### Maximum atomic spin moment and maximum gap near the Fermi level for point defects in crystals that contain chlorine

The table lists the maximum atomic spin moment and maximum gap near the Fermi level of 10 point defects in crystals that contain chlorine, calculated with rVV10 in the unnamed code.

| crystal | crystal structure | defect | max. spin moment of an atom (μB) | max. gap near the Fermi level (eV) |
|---|---|---|---|---|
| MoCl3 | C2/m | Mo interstitial, cell of 33 atoms | 1.242 | 0.3 |
| Ag2ReCl6 | R-3 | O interstitial, cell of 37 atoms | 1.688 | 0.4 |
| NiIClO8 | R3 | N-doped, cell of 33 atoms | 1.501 | 0.5 |
| MnCl2 | R-3m | Se-doped, cell of 36 atoms | 4.331 | 0.9 |
| CrCl3 | R-3 | Co-doped, cell of 32 atoms | 2.581 | 1.2 |
| ZrI2Cl2 | P2/c | Se-doped, cell of 30 atoms | 0.362 | 1.4 |
| PaCl5 | C2/c | 16.7% Hf | 0.373 | 1.9 |
| Hg3Bi2S2Cl8 | C2/m | 16.7% Pb | 0.107 | 2.5 |
| MgCl2 | CdI2 type | Se-doped, +1% biaxial strain in the (0001) plane, cell of 54 atoms | 0.479 | 3.5 |
| BeCl2 | Ibam | Se-doped, cell of 30 atoms | 0.362 | 4.3 |

Where the maximum gap near the Fermi level is larger, the maximum atomic spin moment is usually smaller. Se-doped MnCl2 runs against this: its maximum gap near the Fermi level is larger than that of the Mo interstitial in MoCl3 (0.9 eV against 0.3 eV), yet its maximum atomic spin moment is larger (4.331 μB against 1.242 μB). Range of the maximum gap near the Fermi level: from 0.3 eV for the Mo interstitial in MoCl3 to 4.3 eV for Se-doped BeCl2.